This table lists the minimum direct gap and effective hole mass of 15 crystals that contain molybdenum. The values were calculated with rev-vdW-DF2 in CP2K 2026.2. The atomic positions and cells were relaxed with PBE+D3(BJ) beforehand. The mean atomic mass is not a calculated result. It follows directly from the chemical formula.

```
crystal	mean atomic mass (u)	minimum direct gap (eV)	hole mass (mₑ)
W3MoS8 (Pmm2)	75.3	1.5	0.65
W2MoSeS5 (Cm)	78.1	1.5	0.66
W2MoSe2S4 (Cm)	83.3	1.4	0.68
W2Mo2SeS7 (Pm)	71.9	1.4	0.69
W3MoSe2S6 (Cm)	83.1	1.4	0.70
W2MoSe3S3 (Cm)	88.5	1.4	0.75
WMoSe2S2 (P-6m2)	83.6	0.7	0.75
WMoSe2S2 (Pm)	83.6	1.2	0.78
NbReMo2S8 (Pm)	60.6	0.9	0.80
MoSe2 (R3m)	84.6	1.6	0.84
Mo5Te3Se7 (Cm)	94.4	1.2	0.97
W3MoSe6S2 (P3m1)	98.8	1.2	0.98
WMoTeSe3 (Pmn2_1)	107.4	0.9	1.01
W3MoTe4Se4 (Pmm2)	122.8	0.9	1.08
WMoTe4 (Cm)	131.7	0.9	1.30
```

Of all crystals in the table, WMoTe4 has the largest effective hole mass, at 1.30 mₑ. W3MoS8 has the smallest effective hole mass, at 0.65 mₑ. The mean atomic mass and the effective hole mass seem to rise together. There may be exceptions to this. Comparing W2MoSe2S4 and NbReMo2S8 shows an exception. The mean atomic mass is higher for W2MoSe2S4 (83.3 u) than for NbReMo2S8 (60.6 u). The effective hole mass, however, is smaller for W2MoSe2S4 (0.68 mₑ) than for NbReMo2S8 (0.80 mₑ).